# Young's modulus and mean nearest-neighbour distance of crystals that contain tellurium: calculated values

The table below gives the Young's modulus and mean nearest-neighbour distance of 7 crystals that contain tellurium, calculated with LDA in CP2K 2026.2.

| crystal | Young's modulus (GPa) | mean nearest-neighbour distance (Å) |
|---|---|---|
| NiSbTe4 (P2/m) | 50.16 | 2.68 |
| InBiSb2Te6 (R3m) | 41.54 | 3.01 |
| Ge2TeSe (Pm) | 77.31 | 2.66 |
| CuTe (Pmmn) | 36.60 | 2.58 |
| Ga3InTe4 (P3m1) | 40.27 | 2.60 |
| GeTe (R3m) | 82.02 | 2.81 |
| SnTe (rock salt) | 81.83 | 3.13 |

Crystals with a larger mean nearest-neighbour distance tend, on the whole, to have a higher Young's modulus as well. For InBiSb2Te6 and Ge2TeSe the tendency is reversed. The mean nearest-neighbour distance is 3.01 Å for InBiSb2Te6 and 2.66 Å for Ge2TeSe, while the Young's modulus is 41.54 GPa and 77.31 GPa, so that the Young's modulus of InBiSb2Te6 is lower despite its larger mean nearest-neighbour distance. Of the crystals in the table, GeTe has the highest Young's modulus, at 82.02 GPa, and CuTe has the lowest Young's modulus, at 36.60 GPa.